The band gaps of crystals that contain gallium

For this report, the band gaps of 13 crystals that contain gallium were calculated with LDA using GPAW 26.7.0, and the results are collected in the following table. The crystal structures used here had already been relaxed with r2SCAN before these calculations were carried out. The mean atomic mass in the table is not a result of the calculations, since it follows directly from the chemical formula.

| crystal | structure | band gap (eV) | mean atomic mass (u) |
|---|---|---|---|
| GaIn4Sb4As | Cm | 0.0 | 109.10 |
| LaGa5Co | P4/mmm | 0.0 | 78.07 |
| AlGaInSb3 | P6_3mc | 0.0 | 96.13 |
| YGaInN3 | Imm2 | 0.7 | 52.58 |
| AlGaInP3 | Imm2 | 1.3 | 50.74 |
| AlGaInAs3 | Imm2 | 0.3 | 72.72 |
| Mg2GaCuSe4 | I-42m | 0.9 | 62.22 |
| Ga3AsP2 | Cm | 1.0 | 57.67 |
| Ga5As2P3 | C2 | 1.1 | 59.14 |
| Ga5BSb2N4 | P3m1 | 0.0 | 54.91 |
| AlGaInSb3 | Imm2 | 0.0 | 96.13 |
| Ga7BP8 | Pm | 0.9 | 46.67 |
| Ga8AsP7 | Cm | 1.4 | 53.10 |

The series AlGaInP3 1.3 eV, AlGaInAs3 0.3 eV, AlGaInSb3 (Imm2) 0.0 eV shows a steady fall in band gap as one element is replaced by the next one down its group. In most cases, the crystals with a larger band gap are the ones whose mean atomic mass is lower, so the two properties tend to change in opposite directions. One exception can be seen when comparing Ga5As2P3 with YGaInN3. Although Ga5As2P3 has the larger band gap (1.1 eV against 0.7 eV), its mean atomic mass of 59.14 u is higher than that of YGaInN3, which is 52.58 u. Taking only the 5 crystals that contain phosphorus, the mean band gap is 1.1 eV, while for the remaining crystals it is 0.2 eV.